Density and volume per atom of crystals that contain sodium

Below are the density and volume per atom of 11 crystals that contain sodium. We calculated them with PBEsol, using VASP 6.6.1. Unlike the other values, the mean atomic mass is simply worked out from the formula.

| crystal | structure | density (g/cm³) | mean atomic mass (u) | volume per atom (Å³) |
|---|---|---|---|---|
| NaAg | Fd-3m | 5.3 | 65 | 20.40 |
| NaH | I4/mmm | 1.2 | 12 | 16.98 |
| NaHgH3 | P2/c | 6.2 | 45 | 12.08 |
| NaPtN | P4/nmm | 8.4 | 77 | 15.22 |
| NaLaTe2 | P4/nmm | 5.1 | 104 | 33.96 |
| NaLa3 | Cu3Au type | 5.4 | 110 | 33.93 |
| NaB | CsCl type | 1.9 | 17 | 14.85 |
| NaI | R3m | 2.8 | 75 | 43.86 |
| NaSi2P3 | Cm | 2.6 | 29 | 18.27 |
| NaF | rock salt | 2.8 | 21 | 12.38 |
| Na2Au | I4/mcm | 5.4 | 81 | 24.70 |

Of all the crystals here, NaPtN has the highest density: 8.4 g/cm³. At the other end sits NaH, with 1.2 g/cm³. Compare the density with the mean atomic mass. In most cases the crystal whose density is higher also has the higher mean atomic mass.

NaHgH3 is an exception. Its density is higher than that of NaLaTe2 (6.2 g/cm³ against 5.1 g/cm³). Yet its mean atomic mass is lower: 45 u against 104 u. Density is mean atomic mass divided by volume per atom. For NaLaTe2 the volume per atom is 33.96 Å³, and for NaHgH3 it is 12.08 Å³. So NaLaTe2 is less dense, even with its heavier atoms. Likewise, compare NaPtN with NaLa3. With 8.4 g/cm³, NaPtN has the higher density, while NaLa3 has 5.4 g/cm³. Still, the mean atomic mass of NaPtN is lower: 77 u, whereas NaLa3 has 110 u. NaLa3 is the less dense crystal, though its atoms are heavier. That comes down to volume. Each atom occupies 33.93 Å³ in NaLa3 and 15.22 Å³ in NaPtN. Mass divided by volume per atom gives the density.